The table below lists the mean nearest-neighbour distance and formation energy of 12 crystals that contain sulfur, calculated with LDA in CP2K.

```
crystal	mean nearest-neighbour distance (Å)	formation energy (eV/atom)
Mg4TeS3 (Amm2)	2.485	-1.23
Cr2S3 (R-3)	2.314	-0.90
AlGaCu2S4 (I-4)	2.254	-0.86
MgSnS2 (P-6m2)	2.486	-0.65
GaAg2BS4 (I-4)	2.106	-0.51
InAgS2 (P-4m2)	2.473	-0.51
CdSn3S4 (Pm-3m)	2.808	-0.50
GaAg2BSeS3 (P1)	2.120	-0.44
Sn2SeS (R-3m)	2.880	-0.43
CuS (wurtzite)	2.199	-0.33
Cu3SeS2 (P-6m2)	2.228	-0.27
As4Te3S3 (C2/m)	2.573	-0.07
```

At the top of the range for mean nearest-neighbour distance was Sn2SeS with 2.880 Å. At the bottom was GaAg2BS4 with 2.106 Å. No clear trend linked the mean nearest-neighbour distance to the formation energy in this set of crystals. A similar mean nearest-neighbour distance did not mean a similar formation energy: AlGaCu2S4 had 2.254 Å and -0.86 eV/atom, Cu3SeS2 had 2.228 Å and -0.27 eV/atom.